**Comparing crystals that contain oxygen by minimum optical phonon frequency, band gap, formation energy and volume per atom**

The table below lists the minimum optical phonon frequency, band gap, formation energy and volume per atom of 16 crystals that contain oxygen, all calculated with rVV10 in the unnamed code.

| crystal | structure | min. optical phonon at Γ (cm⁻¹) | band gap (eV) | formation energy (eV/atom) | volume per atom (Å³) |
|---|---|---|---|---|---|
| H4C9N2O | C2/m | 52.3 | 1.4 | -0.109 | 9.59 |
| H5C9SClO | P-1 | 58.1 | 1.2 | -0.197 | 10.95 |
| SiGeO4 | I4_1/a | 85.7 | 2.9 | -2.115 | 11.35 |
| H2SeC10O2F4 | P-1 | 45.0 | 2.5 | -0.461 | 11.74 |
| WTe3O12 | Pmm2 | -54.5 | 0.0 | -0.997 | 12.38 |
| MoO3 | P2_1/m | 91.9 | 1.9 | -2.086 | 12.92 |
| AgNO2 | Imm2 | 48.8 | 1.2 | -0.214 | 13.64 |
| PdIClO8 | R3 | -97.2 | 0.0 | 0.005 | 14.81 |
| ZnGeO2 | P4mm | -36.6 | 1.5 | -1.139 | 15.18 |
| GeSnO2 | P4mm | 40.0 | 0.9 | -1.319 | 16.80 |
| AuO2 | Fd-3m | -340.6 | 0.0 | 0.221 | 16.87 |
| HgPb3O4 | P4/mmm | -174.9 | 0.0 | -0.912 | 17.71 |
| SrSnO2 | P4mm | 138.0 | 1.3 | -2.108 | 17.75 |
| SnPbO2 | P4mm | 95.4 | 0.8 | -1.353 | 19.57 |
| PbAs2Te2O2 | R-3m | -140.4 | 0.5 | -0.445 | 22.07 |
| Pb2TeO | P-4m2 | -173.8 | 0.0 | -0.155 | 27.55 |

A higher minimum optical phonon frequency mostly comes with a larger band gap. The trend does not hold for SnPbO2 and H2SeC10O2F4. With 95.4 cm⁻¹ against 45.0 cm⁻¹, SnPbO2 is the one whose minimum optical phonon frequency is higher, but its band gap is smaller (0.8 eV against 2.5 eV). The 3 crystals that contain tellurium have a mean band gap of 0.2 eV, compared with 1.2 eV for the rest. Some entries in this phonon table carry a minus sign. These are imaginary frequencies, written as negative values, and they tell us that the structure is not stable in this form.